For 6 crystals of the NiAs type, the minimum direct gaps listed here come from calculations with r2SCAN, carried out in Quantum ESPRESSO. Before these calculations, the crystal structures had been relaxed with a different method, PBE. The mean atomic mass listed in the table is not a result of the calculations. It follows directly from the chemical formula.

```
crystal  mean atomic mass (u)  minimum direct gap (eV)
KI                         83                    4.374
MnS                        43                    1.666
YN                         51                    0.680
ScN                        29                    0.406
AlN                        20                    5.394
ZnS                        49                    2.169
```

Knowing the mean atomic mass of a crystal here says little about its minimum direct gap, as the two do not follow each other in any clear way. The largest minimum direct gap in the table belongs to AlN, at 5.394 eV, while ScN sits at the other end with 0.406 eV.